The table below lists the defect formation energy and outward shift of the neighbours of 15 yttrium vacancies, all calculated with PBEsol in VASP.

```
crystal    crystal structure                                                              defect  defect formation energy (eV)  mean outward shift of neighbours (Å)
Y2Mg                     R32                  Y vacancy (next to 6 Mg and 6 Y), cell of 23 atoms                         1.404                                 0.013
LiYCu4                 F-43m                                         Y vacancy, cell of 23 atoms                         2.779                                -0.088
Y2Pt2SiTe                R3m                          Y vacancy (10-fold site), cell of 23 atoms                         3.612                                -0.270
YNiBi                  I-4m2  Y vacancy, +2% biaxial strain in the (001) plane, cell of 23 atoms                         4.024                                 0.019
YRu3B2                P6/mmm                                         Y vacancy, cell of 35 atoms                         4.463                                -0.012
YNi2B2C               I4/mmm                                         Y vacancy, cell of 29 atoms                         4.909                                 0.033
YAs                rock salt                                         Y vacancy, cell of 31 atoms                         6.372                                 0.009
Y2Al3N5                 R-3m                                         Y vacancy, cell of 39 atoms                         7.233                                 0.083
Y3AlGaN5                  Cm                           Y vacancy (site 1 of 3), cell of 29 atoms                         7.898                                 0.146
YAl2GaN4               P-42m                                         Y vacancy, cell of 31 atoms                         8.010                                 0.003
YScGaInN4               P2/m                                         Y vacancy, cell of 31 atoms                         8.113                                 0.105
Y2ScAlO6                 R-3                                         Y vacancy, cell of 39 atoms                        12.297                                 0.223
La4Y2O9                 C2/m                                         Y vacancy, cell of 29 atoms                        12.363                                 0.357
Y2O3                    Ia-3                           Y vacancy (site 1 of 2), cell of 39 atoms                        14.193                                 0.241
YVO4                I4_1/amd                                         Y vacancy, cell of 35 atoms                        15.934                                 0.091
```

The highest defect formation energy in the table belongs to the Y vacancy in YVO4 (15.934 eV), the lowest to the Y vacancy in Y2Mg (1.404 eV). On the whole, the outward shift of the neighbours is larger where the defect formation energy is higher. This is a tendency, not a strict law. One departure from the rule is found in the Y vacancy in YAl2GaN4, whose defect formation energy of 8.010 eV is higher than the 4.909 eV of the Y vacancy in YNi2B2C, while its outward shift of the neighbours of 0.003 Å is smaller than the 0.033 Å of the Y vacancy in YNi2B2C. The Y vacancy in YRu3B2 and the Y vacancy in Y2Mg also do not follow the tendency. With 4.463 eV, the defect formation energy of the Y vacancy in YRu3B2 is higher than the 1.404 eV of the Y vacancy in Y2Mg, while the outward shift of the neighbours of the Y vacancy in YRu3B2, -0.012 Å, is smaller than that of the Y vacancy in Y2Mg, 0.013 Å. If we separate the 4 crystals that contain oxygen from the rest, the mean defect formation energy is 13.697 eV in the first group and 5.347 eV in the second. All defects considered here are neutral. Their energies refer to exchange of atoms with the pure elements.